### On the minimum direct gap and electron affinity of films with (001) faces

The following table gives calculated values of the minimum direct gap and electron affinity for 8 films with (001) faces. All calculations were carried out with PBE+D3(BJ) in GPAW 26.7.0. All structures used here had first been relaxed with PBEsol.

| crystal | crystal structure | film | minimum direct gap (eV) | electron affinity (eV) |
|---|---|---|---|---|
| SiO2(001) | P4_12_12 | 5.3 Å | 3.48 | 4.15 |
| GeO2(001) | rutile | 11.6 Å | 0.53 | 6.15 |
| CaBr2(001) | Pnnm | 10.8 Å | 4.30 | 2.02 |
| LiF(001) | rock salt | 4.0 Å | 6.87 | 0.88 |
| GaInO3(001) | C2/m | 11.8 Å | 0.60 | 5.96 |
| Na2CdSnS4(001) | I-42m | 16.4 Å | 0.64 | 5.56 |
| LiSbS2(001) | C2/c | 8.2 Å | 0.45 | 3.88 |
| NaPF6(001) | Fm-3m | 7.8 Å | 7.18 | 2.34 |

- Crystals with a larger minimum direct gap tended to have a smaller electron affinity.
- An exception was found in GaInO3(001) and LiSbS2(001). Although the minimum direct gap was larger for GaInO3(001) (0.60 eV) than for LiSbS2(001) (0.45 eV), the electron affinity of GaInO3(001) was larger: 5.96 eV against 3.88 eV.
- Among the crystals of the table, NaPF6(001) had the largest minimum direct gap, at 7.18 eV, and LiSbS2(001) the smallest, at 0.45 eV.